A survey of crystals with the Heusler structure by calculated Fermi velocity and mean nearest-neighbour distance

Calculations with r2SCAN+rVV10 in the unnamed code supply the Fermi velocity and mean nearest-neighbour distance of the 7 crystals with the Heusler structure gathered in the following table.

```
crystal  mean Fermi velocity (×10⁵ m/s)  mean nearest-neighbour distance (Å)
LiPd2Sn                             9.3                               2.7136
MnAg2Sn                             9.0                               2.8668
Al2RhRu                             9.0                               2.5716
MnRh2Sn                             6.2                               2.6979
Al2CoRu                             5.9                               2.5153
Al2NiRu                             4.5                               2.5259
TmInAg2                             1.5                               2.9892
```

No clear connection between the mean nearest-neighbour distance and the Fermi velocity appears in these data.